# Crystals of space group I4/mmm that contain tellurium and their calculated formation energy and volume per atom

The entries in the table are the formation energy and volume per atom of 17 crystals of space group I4/mmm that contain tellurium, computed with PBEsol in VASP 6.6.1.

```
crystal        formation energy (eV/atom)  volume per atom (Å³)
Ba2TiTe4                          -1.2243                 34.46
Sn4PbTe4Se                        -0.3332                 30.54
Na2SrTa2Te7                       -0.3660                 34.15
Cd2Hg4Sn2Te7S                     -0.1603                 27.19
Ag2Sb2Te3Se                       -0.0497                 25.93
Sb2TeS2                           -0.0601                 24.58
Pb3Te2S                           -0.3843                 30.97
Sn3TeSe2                          -0.3717                 27.94
Cd3Te2Se                          -0.3084                 25.65
Hg5Te4Se                          -0.0655                 26.38
Ga2TeS2                           -0.1017                 19.07
Sn3Te2S                           -0.2949                 28.73
Pb3TeSe2                          -0.4626                 30.17
ZnSn4Te5                          -0.2327                 29.48
ZnCdSn6Te8                        -0.2507                 29.51
Ba2HfTe4                          -1.2728                 36.96
P2TeO2                            -0.3096                 13.79
```

Of the crystals listed, Ag2Sb2Te3Se has the highest formation energy, -0.0497 eV/atom, and Ba2HfTe4 the lowest, -1.2728 eV/atom. There is a general tendency in the table for the volume per atom to be smaller when the formation energy is higher. The trend does not hold for Cd2Hg4Sn2Te7S and P2TeO2. With -0.1603 eV/atom, Cd2Hg4Sn2Te7S has the higher formation energy (against -0.3096 eV/atom for P2TeO2), but its volume per atom is larger: 27.19 Å³ against 13.79 Å³. One more exception involves Na2SrTa2Te7 and Pb3TeSe2. If we compare the two, the formation energy of Na2SrTa2Te7 is higher, -0.3660 eV/atom against -0.4626 eV/atom. Its volume per atom, however, is larger: 34.15 Å³ for Na2SrTa2Te7 and 30.17 Å³ for Pb3TeSe2. Cd3Te2Se and P2TeO2 have nearly the same formation energy (-0.3084 eV/atom and -0.3096 eV/atom), but clearly different values of volume per atom, 25.65 Å³ and 13.79 Å³.